A survey of density and formation energy in crystals that contain aluminium

Here we compare 8 crystals that contain aluminium in terms of their density and formation energy. The values were computed with PBEsol, using Quantum ESPRESSO.

```
crystal	structure	density (g/cm³)	formation energy (eV/atom)
ScAlAu2	Heusler	11.254	-0.7402
AlAu2Sn	P-6m2	11.051	-0.2473
YAlIn2N4	Pmm2	6.878	-0.5835
Ti3AlN	Pm-3m	4.494	-1.0595
Sc3Al4Ni	Im-3m	3.636	-0.3391
AlAs2P2N	P3m1	3.582	0.3157
Al2B3As2P3	Imm2	3.497	-0.1407
MnAl12	Im-3	3.082	-0.1042
```

The formation energy spans a range from -1.0595 eV/atom for Ti3AlN to 0.3157 eV/atom for AlAs2P2N. As a rule, crystals with a higher formation energy tend to have a lower density, though the tendency is not strict. One exception is AlAu2Sn: its formation energy of -0.2473 eV/atom is higher than that of Ti3AlN (-1.0595 eV/atom), but its density, 11.051 g/cm³, is higher than the 4.494 g/cm³ of Ti3AlN.